**Crystals that contain rhodium: calculated density of states near the Fermi level and maximum atomic spin moment**

For 6 crystals that contain rhodium, the density of states near the Fermi level and maximum atomic spin moment were calculated with WC. The program used was GPAW. The table below shows the results. All structures had first been relaxed with PBEsol. The properties were then calculated with another method.

```
crystal	structure	DOS within 0.2 eV of the Fermi level (states/eV per atom)	max. spin moment of an atom (μB)
Fe3Rh	Fm-3m	0.720	2.75
CoRh	CsCl type	1.626	1.99
Co4PdPt2Rh	P2/m	1.108	1.90
Co3Rh3Ru2	P3m1	1.252	1.80
CoRh	R-3m	1.570	1.69
CoRh	C2/m	1.644	1.45
```

- The highest density of states near the Fermi level in the table belongs to CoRh (C2/m) (1.644 states/eV per atom), and the lowest to Fe3Rh (0.720 states/eV per atom).
- When the crystals are compared by density of states near the Fermi level, those with a higher density of states near the Fermi level mostly have a smaller maximum atomic spin moment.
- Compare CoRh (CsCl type) and Co3Rh3Ru2. CoRh (CsCl type) has the higher density of states near the Fermi level, 1.626 states/eV per atom against 1.252 states/eV per atom. Its maximum atomic spin moment, however, is larger: 1.99 μB against 1.80 μB.
- The density of states near the Fermi level of CoRh (CsCl type) is 1.626 states/eV per atom and that of CoRh (C2/m) is 1.644 states/eV per atom, almost the same. Their maximum atomic spin moments, 1.99 μB and 1.45 μB, differ clearly.